Consider the 10 crystals of space group R3m in the table below, whose minimum direct gaps have been obtained from WC calculations run in ABINIT 10.8.3. The calculations were done on structures relaxed beforehand with a separate method, PBEsol. The mean atomic mass is fixed by the formula, so it is not among the calculated results.

| crystal | mean atomic mass (u) | minimum direct gap (eV) |
|---|---|---|
| ZnAlGaO4 | 32.30 | 1.879 |
| SiC | 20.05 | 2.889 |
| AgCNO | 37.47 | 1.757 |
| LiCNO | 12.24 | 4.877 |
| NaCNO | 16.25 | 4.704 |
| KCNO | 20.28 | 4.875 |
| MgScGaO4 | 29.00 | 3.261 |
| Al2SbAs | 62.66 | 0.387 |
| Sn4SeS7 | 64.85 | 0.831 |
| AlInO3 | 37.96 | 2.398 |

As a rule, though not without exceptions, a larger minimum direct gap goes together with a lower mean atomic mass in this table. A case that runs against it is KCNO, whose minimum direct gap of 4.875 eV exceeds the 2.889 eV of SiC, while its mean atomic mass of 20.28 u is higher than the value for SiC, 20.05 u. The minimum direct gap ranges from 0.387 eV for Al2SbAs up to 4.877 eV for LiCNO.

Whether every crystal in the list can be made is not something these calculations reveal, and some of them exist only on paper.